The mean nearest-neighbour distance and Fermi velocity of crystals of space group P4mm, as calculated

For 10 crystals of space group P4mm, the mean nearest-neighbour distance and Fermi velocity were calculated with rev-vdW-DF2, using VASP, and are collected in the following table.

```
crystal   mean nearest-neighbour distance (Å)  mean Fermi velocity (×10⁵ m/s)
Sn2TeSe                                 3.056                            6.07
In2BiAs                                 2.931                            5.88
ZnSnTe2                                 2.839                            5.91
In2CuAg                                 2.807                            9.86
TiTaRhRu                                2.652                            3.66
Fe2AsI                                  2.477                            2.92
ZnGeS2                                  2.440                            4.86
YAuO2                                   2.299                            2.32
Mn2SeS                                  2.272                            2.62
MnGeO2                                  2.001                            3.59
```

A tendency can be seen for the Fermi velocity to be higher where the mean nearest-neighbour distance is larger. Against this tendency, In2BiAs has a larger mean nearest-neighbour distance than In2CuAg (2.931 Å against 2.807 Å) and still a lower Fermi velocity (5.88 ×10⁵ m/s against 9.86 ×10⁵ m/s).